## Effective electron mass and minimum direct gap for crystals that contain nitrogen

The effective electron mass and minimum direct gap given below for 9 crystals that contain nitrogen were obtained from LDA calculations performed with ABINIT. The atomic positions and cell parameters used were those obtained from a previous PBE relaxation. The mean atomic mass requires no calculation, being determined by the composition of each crystal.

```
crystal  structure  electron mass (mₑ)  minimum direct gap (eV)  mean atomic mass (u)
SrZn2N2      P-3m1               0.071                      0.4                    49
ScInN2      P4/mmm               0.086                      0.6                    47
CaZn2N2      P-3m1               0.105                      0.6                    40
Sc3InN4       Cmmm               0.286                      0.7                    38
YGaN2         P3m1               0.134                      1.0                    47
GaN       wurtzite               0.161                      1.7                    42
YScGaN3       P3m1               0.365                      1.7                    41
YScInN3       P3m1               0.469                      2.0                    48
BN        wurtzite               0.415                      8.2                    12
```

YScInN3 shows the largest effective electron mass of all entries, 0.469 mₑ. At the other end of the range lies SrZn2N2, with 0.071 mₑ. The minimum direct gap and the effective electron mass are positively correlated in this set, in that a larger minimum direct gap usually goes together with a larger effective electron mass. YGaN2 and Sc3InN4 provide a counterexample. The minimum direct gap of YGaN2 is larger (1.0 eV against 0.7 eV), but the effective electron mass of YGaN2 is smaller (0.134 mₑ against 0.286 mₑ). Of the crystals listed, 3 contain yttrium. Their effective electron mass averages 0.323 mₑ, whereas the remaining crystals average 0.187 mₑ.